The table we put together listed the ionisation energy and band gap of 11 films that contain tellurium, all calculated with PBE in VASP. We did not relax the structures in these runs. That had been done beforehand with LDA.

| crystal | crystal structure | film | ionisation energy (eV) | band gap (eV) |
|---|---|---|---|---|
| Cs2TeCl6(111) | Fm-3m | 17.4 Å | 5.92 | 2.478 |
| MgSnTeS(11-20) | R3m | 6.1 Å | 4.79 | 1.426 |
| Pb3TeSeS(11-20) | P3m1 | 8.6 Å | 4.62 | 1.034 |
| InCuTe2(110) | I-42d | 4.3 Å | 4.73 | 0.996 |
| ZnHg4Te5(100) | Imm2 | 6.7 Å | 4.83 | 0.987 |
| InTlTe2(101) | I4/mcm | 5.4 Å | 4.85 | 0.958 |
| Pb2TeSe(11-20) | R-3m | 8.8 Å | 4.65 | 0.883 |
| PbTe(110) | rock salt | 13.5 Å | 4.62 | 0.682 |
| Ge2SnTe2Se(11-20) | P3m1 | 8.3 Å | 4.57 | 0.567 |
| Ge5Te4S(010) | Cm | 4.1 Å | 4.45 | 0.509 |
| SnPb2TeSe2(110) | I4/mmm | 9.2 Å | 3.93 | 0.257 |

We saw band gap follow ionisation energy in the main, so that a higher ionisation energy usually went with a larger band gap. Take InTlTe2(101) and Pb3TeSeS(11-20). InTlTe2(101) had a higher ionisation energy (4.85 eV vs. 4.62 eV) but a smaller band gap (0.958 eV vs. 1.034 eV), which went against the trend.